Below are 13 crystals of space group C2/m. The formation energy and density of states near the Fermi level shown for them are r2SCAN results from VASP 6.6.1. The mean atomic mass needs no calculation of this kind. You can read it off the formula.

| crystal | formation energy (eV/atom) | mean atomic mass (u) | DOS within 0.2 eV of the Fermi level (states/eV per atom) |
|---|---|---|---|
| Ag3Mo5 | 0.55 | 100 | 0.811 |
| Ga3Ag2Sn | 0.15 | 91 | 0.344 |
| Rh2Ru5 | 0.07 | 102 | 1.017 |
| Ag2Pt3 | 0.02 | 160 | 0.742 |
| Mg4Ni3 | -0.01 | 39 | 0.601 |
| Cu3BiSe4 | -0.17 | 89 | 0.402 |
| Ti2W3Si4 | -0.19 | 84 | 0.503 |
| TiWGe | -0.19 | 101 | 0.355 |
| NbAl6W | -0.32 | 55 | 0.393 |
| TaW2Si6 | -0.32 | 80 | 0.227 |
| IrTe2 | -0.36 | 149 | 0.194 |
| Ta3AlC4 | -0.52 | 77 | 0.232 |
| Ti5CN4 | -1.82 | 31 | 0.348 |

Rh2Ru5 has the highest density of states near the Fermi level here, 1.017 states/eV per atom. IrTe2 has the lowest, 0.194 states/eV per atom. Put the formation energy next to the density of states near the Fermi level. Where the formation energy is higher, the density of states near the Fermi level is mostly higher as well. Ga3Ag2Sn and Ti2W3Si4 break the pattern. The formation energy of Ga3Ag2Sn is higher: 0.15 eV/atom against -0.19 eV/atom. But its density of states near the Fermi level is lower: 0.344 states/eV per atom against 0.503 states/eV per atom. One more exception involves TaW2Si6 and Ti5CN4. On formation energy, TaW2Si6 is ahead with the higher value: -0.32 eV/atom against -1.82 eV/atom. On density of states near the Fermi level, though, TaW2Si6 comes out lower: 0.227 states/eV per atom against 0.348 states/eV per atom.